### Distance to the site's neighbours and change in volume per atom computed for point defects in crystals that contain niobium

For 9 point defects in crystals that contain niobium, the distance to the site's neighbours and change in volume per atom were calculated at the PBE+D3(BJ) level using the unnamed code. The results are collected in the following table.

| crystal | crystal structure | defect | mean distance to neighbours (Å) | change in volume (%) |
|---|---|---|---|---|
| TaNb3Se4S4 | P3m1 | V-doped, cell of 36 atoms | 2.512 | -0.62 |
| NbMoS4 | P-6m2 | 6.25% N, +3% biaxial strain in the (0001) plane | 2.031 | -0.35 |
| Nb2W2Se3S5 | P3m1 | 25% V | 2.427 | -0.30 |
| NbSbS4 | P-6m2 | W-doped, cell of 24 atoms | 2.444 | -0.25 |
| NbWSeS3 | P3m1 | 11.1% As | 2.559 | -0.24 |
| NbI2O | C2 | 25% Ta | 1.941 | -0.24 |
| NbWS4 | P-6m2 | 25% Cl, +3% biaxial strain in the (0001) plane | 2.574 | -0.01 |
| Nb2WMoS8 | Pmm2 | Sb-doped, cell of 48 atoms | 2.572 | 1.12 |
| NbSeS | Pm | 12.5% Bi | 2.811 | 4.58 |

The largest change in volume per atom in the table belongs to NbSeS with 12.5% Bi, with 4.58 %. The smallest belongs to V-doped TaNb3Se4S4, with -0.62 %. The distance to the site's neighbours and the change in volume per atom tend to rise together: where the distance to the site's neighbours is larger, the change in volume per atom is usually larger too. Compare V-doped TaNb3Se4S4 and NbI2O with 25% Ta: the distance to the site's neighbours is 2.512 Å for V-doped TaNb3Se4S4 and 1.941 Å for NbI2O with 25% Ta, so V-doped TaNb3Se4S4 has the larger distance to the site's neighbours. Its change in volume per atom, however, is smaller: -0.62 % against -0.24 %.